Crystals of four elements: band gaps

Calculated values (optB88-vdW, SIESTA) of the band gaps are listed for 16 crystals of four elements. Before these calculations, the structures had been relaxed with PBE. Unlike the other columns, the mean atomic mass is not a result of the calculations but of the formula.

| crystal | structure | band gap (eV) | mean atomic mass (u) |
|---|---|---|---|
| TiSiN2O | Cc | 2.39 | 24.0 |
| ZnAlGaO4 | R3m | 1.91 | 32.3 |
| SrSnB2O6 | R-3 | 3.49 | 32.4 |
| Mg2CdCu3O6 | P3m1 | 0.00 | 37.3 |
| Ti4Cr2CN | P-3m1 | 0.00 | 40.2 |
| TiMoCN | P3m1 | 0.00 | 42.5 |
| Zr2HfSiO8 | Cmmm | 2.41 | 43.1 |
| Ba2TaFeO6 | Fm-3m | 0.23 | 60.7 |
| KPb2IO6 | Fm-3m | 2.17 | 67.6 |
| BaSrHf2O6 | P4/mmm | 3.61 | 67.8 |
| RbPb2IO6 | Fm-3m | 1.88 | 72.3 |
| VBiSe2O2 | Cmmm | 0.00 | 75.0 |
| Rb2ScAgBr6 | Fm-3m | 2.82 | 80.3 |
| BaAg2SnSe4 | I222 | 0.23 | 98.5 |
| Cu2AgAuSn2 | I4mm | 0.00 | 111.6 |
| La2MoSbTe2 | P-4m2 | 0.00 | 125.1 |

In this table, mean atomic mass and band gap show no clear relation. For the 10 crystals that contain oxygen, the band gap averages 1.81 eV. For the remaining crystals it averages 0.51 eV. ZnAlGaO4 and SrSnB2O6 have nearly the same mean atomic mass (32.3 u and 32.4 u) but clearly different band gaps: 1.91 eV and 3.49 eV.